### Table of volume per atom, density of states near the Fermi level and density for crystals of space group C2/m

Listed here are 7 crystals of space group C2/m with their volume per atom, density of states near the Fermi level and density. The values come from calculations with rev-vdW-DF2, run in VASP.

```
crystal      volume per atom (Å³)  DOS within 0.2 eV of the Fermi level (states/eV per atom)  density (g/cm³)
CuBr2                       24.88                                                       0.66             4.97
PtWS4                       18.87                                                       0.47             7.44
VFe2Se4                     18.56                                                       0.76             6.12
Si3PbC                      18.50                                                       0.22             5.45
MoSn2Te6                    29.52                                                       0.63             6.87
TiPS3                       18.95                                                       0.59             3.07
Ge3Te2Se2S2                 23.93                                                       0.45             5.36
```

- Between TiPS3, at 3.07 g/cm³, and PtWS4, at 7.44 g/cm³, lie all other densities of the table.
- No clear relation between volume per atom and density appears in this table.
- Density is the mean atomic mass divided by the volume per atom. With the mass in u and the volume in Å³, multiplying by 1.6605 gives g/cm³.
- Similar volume per atom does not imply similar density: PtWS4 (18.87 Å³, 7.44 g/cm³) and TiPS3 (18.95 Å³, 3.07 g/cm³) show this.